**Computed maximum shift of a host atom and outward shift of the neighbours in point defects in crystals that contain tellurium**

For 17 point defects in crystals that contain tellurium, we collect here the maximum shift of a host atom and outward shift of the neighbours as obtained from PET-OMat-S calculations carried out in UPET.

```json
[
  {"crystal": "Mo4Te6SeS", "crystal structure": "–", "defect": "Te-on-Mo antisite (next to 2 Mo, 1 Se and 5 Te), sheet, cell of 24 atoms", "max. shift of a host atom (Å)": 1.11, "mean outward shift of neighbours (Å)": 0.21},
  {"crystal": "Tl5Te3", "crystal structure": "I4/mcm", "defect": "Tl-on-Te antisite (8-fold site), cell of 32 atoms", "max. shift of a host atom (Å)": 0.43, "mean outward shift of neighbours (Å)": 0.21},
  {"crystal": "Ga7Te10", "crystal structure": "R32", "defect": "Ga vacancy (site 1 of 3), cell of 33 atoms", "max. shift of a host atom (Å)": 1.42, "mean outward shift of neighbours (Å)": 0.14},
  {"crystal": "BiSb3Te3Se3", "crystal structure": "–", "defect": "Se-on-Sb antisite (next to 1 Se and 5 Te), sheet, cell of 20 atoms", "max. shift of a host atom (Å)": 0.61, "mean outward shift of neighbours (Å)": 0.13},
  {"crystal": "Pb2TeSe", "crystal structure": "R-3m", "defect": "Te-on-Se antisite, cell of 32 atoms", "max. shift of a host atom (Å)": 0.11, "mean outward shift of neighbours (Å)": 0.09},
  {"crystal": "Cr2TeSe", "crystal structure": "P-3m1", "defect": "Te vacancy, cell of 31 atoms", "max. shift of a host atom (Å)": 0.11, "mean outward shift of neighbours (Å)": 0.02},
  {"crystal": "PtTe", "crystal structure": "R-3m", "defect": "Te vacancy, cell of 27 atoms", "max. shift of a host atom (Å)": 0.23, "mean outward shift of neighbours (Å)": 0.01},
  {"crystal": "BiSbTe3", "crystal structure": "–", "defect": "Sb-on-Bi antisite, sheet, cell of 35 atoms", "max. shift of a host atom (Å)": 0.10, "mean outward shift of neighbours (Å)": -0.06},
  {"crystal": "Bi3SbTe6", "crystal structure": "–", "defect": "Sb-on-Bi antisite (site 2 of 3), sheet, cell of 20 atoms", "max. shift of a host atom (Å)": 0.09, "mean outward shift of neighbours (Å)": -0.06},
  {"crystal": "Zn3TeSeS", "crystal structure": "P3m1", "defect": "S-on-Se antisite, cell of 24 atoms", "max. shift of a host atom (Å)": 0.12, "mean outward shift of neighbours (Å)": -0.08},
  {"crystal": "Bi2Te2S", "crystal structure": "–", "defect": "Te-on-Bi antisite, sheet, cell of 35 atoms", "max. shift of a host atom (Å)": 0.11, "mean outward shift of neighbours (Å)": -0.09},
  {"crystal": "Sc2Te2Se", "crystal structure": "–", "defect": "Se-on-Te antisite (6-fold site), sheet, cell of 35 atoms", "max. shift of a host atom (Å)": 0.12, "mean outward shift of neighbours (Å)": -0.11},
  {"crystal": "Zn3Cd2Te4Se", "crystal structure": "R3m", "defect": "Zn-on-Cd antisite (next to 3 Se and 1 Te), cell of 30 atoms", "max. shift of a host atom (Å)": 0.16, "mean outward shift of neighbours (Å)": -0.15},
  {"crystal": "MgCdTe2", "crystal structure": "P3m1", "defect": "Cd vacancy, cell of 35 atoms", "max. shift of a host atom (Å)": 0.22, "mean outward shift of neighbours (Å)": -0.20},
  {"crystal": "In2TeSe", "crystal structure": "R-3m", "defect": "Te vacancy, cell of 27 atoms", "max. shift of a host atom (Å)": 0.42, "mean outward shift of neighbours (Å)": -0.28},
  {"crystal": "MgTe", "crystal structure": "zinc blende", "defect": "Te vacancy, cell of 31 atoms", "max. shift of a host atom (Å)": 0.35, "mean outward shift of neighbours (Å)": -0.35},
  {"crystal": "GaGeTe", "crystal structure": "–", "defect": "Ge vacancy, sheet, cell of 23 atoms", "max. shift of a host atom (Å)": 1.33, "mean outward shift of neighbours (Å)": -0.51}
]
```

The largest maximum shift of a host atom in the table belongs to the Ga vacancy in Ga7Te10 (1.42 Å), and the smallest to the Sb-on-Bi antisite in Bi3SbTe6 (0.09 Å). Within this table, the maximum shift of a host atom and the outward shift of the neighbours show no clear relation to each other.